**Computed lattice parameter a and density for a set of crystals with the spinel structure**

The table below lists the lattice parameter a and density of 11 crystals with the spinel structure, all calculated with PBE in SIESTA.

```
crystal    a (Å)  density (g/cm³)
FeCo2O4    8.155            5.822
Na2WS4    11.209            3.377
Na2WSe4   11.732            4.490
Mg2SiO4    8.178            3.417
MgAl2S4   10.289            2.518
K2MoO4    10.063            3.104
MgAl2O4    8.199            3.429
ZnIn2Se4  11.388            5.494
ZnRh2O4    8.633            6.921
Na2WO4     9.256            4.921
MgAl2Se4  10.892            4.053
```

Knowing the density of a crystal here tells us little about its lattice parameter a, since the two do not appear to be related in any clear way. In the series Na2WO4 9.256 Å, Na2WS4 11.209 Å, Na2WSe4 11.732 Å, only one element changes, moving down a group of the periodic table, and the lattice parameter a rises at every step. Averaged over the 6 crystals that contain oxygen, the lattice parameter a is 8.747 Å, compared with 11.102 Å for the remaining ones. In this set, no crystal exceeds Na2WSe4 in lattice parameter a (11.732 Å), and none falls below FeCo2O4 (8.155 Å).